The table lists 6 sheets that contain gallium together with their mean nearest-neighbour distance and layer spacing. All values were calculated with SevenNet-0+D3(BJ) in SevenNet 0.13.0.

| crystal | form | mean nearest-neighbour distance (Å) | layer spacing (Å) |
|---|---|---|---|
| AlGaO3 | 2 layers | 1.839 | 6.85 |
| GaS | 3 layers | 2.342 | 7.82 |
| GaTlSeS | 3 layers | 2.528 | 7.83 |
| GaSe | 3 layers | 2.460 | 8.05 |
| GaInSe2 | turned 180°, Se over In | 2.568 | 8.30 |
| GaInTeSe | parallel, Se over a hollow | 2.629 | 8.35 |

- GaInTeSe has the largest mean nearest-neighbour distance in the table, 2.629 Å. At the other end, AlGaO3 has the smallest mean nearest-neighbour distance, 1.839 Å.
- Compare the columns for layer spacing and mean nearest-neighbour distance. Where the layer spacing is larger, the mean nearest-neighbour distance is mostly larger too.
- GaSe and GaTlSeS go against this tendency. GaSe has the larger layer spacing of the two (8.05 Å and 7.83 Å), but its mean nearest-neighbour distance of 2.460 Å is smaller than that of GaTlSeS, which is 2.528 Å.